The following table summarizes the change in volume per atom, distance to the site's neighbours and maximum atomic spin moment calculated for 7 point defects in crystals that contain germanium, where every calculation used PBE in CP2K.

| crystal | crystal structure | defect | change in volume (%) | mean distance to neighbours (Å) | max. spin moment of an atom (μB) |
|---|---|---|---|---|---|
| GeO2 | P3_221 | 5.56% N | 0.424 | 1.86 | 0.964 |
| Hf2GeO6 | C222 | 4.17% N | 0.577 | 2.02 | 0.917 |
| Ge3N4 | P6_3/m | V-doped, cell of 28 atoms | 0.685 | 1.87 | 1.024 |
| Si2GeSn3N8 | Pm | 6.25% C | 1.013 | 2.04 | 0.910 |
| CoGe | P2_13 | 12.5% Cu | 1.914 | 2.68 | 0.000 |
| SiGeN2O | P2_1 | 8.33% S | 3.145 | 2.31 | 0.617 |
| Si3Ge3N8 | Pm | Sb-doped, cell of 28 atoms | 3.849 | 2.07 | 0.430 |

Among the crystals in the table, V-doped Ge3N4 has the largest maximum atomic spin moment (1.024 μB), whereas CoGe with 12.5% Cu has the smallest (0.000 μB). The distance to the site's neighbours tends to decrease as the maximum atomic spin moment increases, so that crystals whose maximum atomic spin moment is larger mostly show a smaller distance to the site's neighbours. Not all pairs follow the trend. For V-doped Ge3N4, the maximum atomic spin moment is larger than for GeO2 with 5.56% N (1.024 μB against 0.964 μB), while the distance to the site's neighbours of V-doped Ge3N4 (1.87 Å) is larger than that of GeO2 with 5.56% N (1.86 Å).